**Crystals of the CsCl type and their lattice parameter a, density of states near the Fermi level and Fermi velocity**

Below are 9 crystals of the CsCl type with their lattice parameter a, density of states near the Fermi level and Fermi velocity. The values come from calculations with LAK, run in VASP.

```
crystal	a (Å)	DOS within 0.2 eV of the Fermi level (states/eV per atom)	mean Fermi velocity (×10⁵ m/s)
BeNi	2.6128	0.45	4.45
CuW	3.0370	0.92	4.08
AlPt	3.0817	0.31	10.75
VW	3.0966	0.88	5.39
AuW	3.2389	1.18	3.78
AgW	3.2409	1.11	4.02
MgAg	3.3658	0.28	13.21
YCu	3.5295	0.58	6.12
CsK	5.7228	0.90	4.71
```

The Fermi velocity ranges from 3.78 ×10⁵ m/s for AuW to 13.21 ×10⁵ m/s for MgAg. Crystals with a higher Fermi velocity mostly have a lower density of states near the Fermi level. The tendency does not hold for VW and BeNi. The Fermi velocity of VW is higher (5.39 ×10⁵ m/s, against 4.45 ×10⁵ m/s for BeNi). Its density of states near the Fermi level is higher (0.88 states/eV per atom, against 0.45 states/eV per atom). Split the table into the 4 crystals that contain tungsten and the rest. The mean Fermi velocity is 4.32 ×10⁵ m/s for the first group and 7.85 ×10⁵ m/s for the second. Consider CuW 4.08 ×10⁵ m/s, AgW 4.02 ×10⁵ m/s, AuW 3.78 ×10⁵ m/s. One element goes down a group from each crystal to the next. The Fermi velocity falls every time.